This section records the formation energy, maximum zone-centre phonon frequency without LO shift and effective electron mass calculated for 12 crystals that contain silver. All values came from r2SCAN calculations carried out in VASP.

```
crystal	formation energy (eV/atom)	max. phonon at Γ, no LO shift (cm⁻¹)	electron mass (mₑ)
TlAgTe (Pnma)	-0.26	127.3	0.21
AgInTe2 (I-42d)	-0.38	164.1	0.06
InAgO2 (R-3m)	-1.27	610.3	0.31
Ag3SBr (R3)	-0.28	267.7	0.22
Ag3SCl (R3)	-0.31	274.7	0.25
AgHF2 (R-3m)	-1.41	1449.3	0.56
AgBr (rock salt)	-0.54	82.7	0.22
GaAgO2 (P6_3/mmc)	-1.45	697.1	0.35
Ag3SI (R3)	-0.22	247.0	0.19
Ag2PtI3Br (Amm2)	-0.28	226.3	0.37
GaInAg2O4 (P-3m1)	-1.31	669.0	0.32
Ag4Br3Cl (Pm-3m)	-0.56	141.7	0.23
```

- The maximum zone-centre phonon frequency without LO shift and the effective electron mass generally rose together: a higher maximum zone-centre phonon frequency without LO shift mostly went with a larger effective electron mass.
- Compared with AgBr, AgInTe2 had a higher maximum zone-centre phonon frequency without LO shift, 164.1 cm⁻¹ against 82.7 cm⁻¹, and yet a smaller effective electron mass, 0.06 mₑ against 0.22 mₑ, contrary to the tendency.
- Of the crystals in the table, AgHF2 had the highest maximum zone-centre phonon frequency without LO shift, at 1449.3 cm⁻¹, and AgBr the lowest, at 82.7 cm⁻¹.